The following 12 crystals of space group P2_1 that contain oxygen were calculated with MACE-MPA-0, using MACE 0.3.16. For each crystal the table shows the Debye temperature, bulk modulus, density and longitudinal speed of sound.

| crystal | elastic Debye temperature (K) | bulk modulus (GPa) | density (g/cm³) | longitudinal speed of sound (km/s) |
|---|---|---|---|---|
| SiGeN2O | 606 | 92 | 3.63 | 7.1 |
| ZrNbNO3 | 551 | 176 | 5.76 | 7.0 |
| ZrNbO4 | 508 | 163 | 5.90 | 6.6 |
| YNbO4 | 488 | 129 | 5.43 | 6.3 |
| LuNbO4 | 470 | 179 | 7.65 | 6.1 |
| HfNbNO3 | 466 | 171 | 7.96 | 5.9 |
| Mg2AlInP2O10 | 424 | 63 | 3.12 | 5.7 |
| HfSiN2O | 327 | 54 | 5.33 | 4.3 |
| Zr2TeSO2 | 301 | 113 | 6.15 | 5.0 |
| Hf2TeSO2 | 263 | 114 | 9.05 | 4.2 |
| ZrHfTeSO2 | 255 | 111 | 7.61 | 4.4 |
| CsSbH2O4 | 181 | 17 | 3.56 | 2.7 |

Looking at the density column, the largest value is 9.05 g/cm³ for Hf2TeSO2 and the smallest is 3.12 g/cm³ for Mg2AlInP2O10. The bulk modulus and the density tend to go together in this table: a higher bulk modulus usually comes with a higher density. ZrNbNO3 and Hf2TeSO2 go against this trend. ZrNbNO3 has the higher bulk modulus of the two (176 GPa against 114 GPa), yet its density (5.76 g/cm³) is lower than that of Hf2TeSO2 (9.05 g/cm³). YNbO4 is a further exception. Its bulk modulus is higher than that of ZrHfTeSO2 (129 GPa against 111 GPa), yet its density is lower than that of ZrHfTeSO2 (5.43 g/cm³ against 7.61 g/cm³). Averaged over the 4 crystals that contain hafnium, the density is 7.49 g/cm³. For the remaining crystals the mean is 5.15 g/cm³. Zr2TeSO2 and Hf2TeSO2 have nearly the same bulk modulus (113 GPa and 114 GPa) but clearly different densities: 6.15 g/cm³ and 9.05 g/cm³.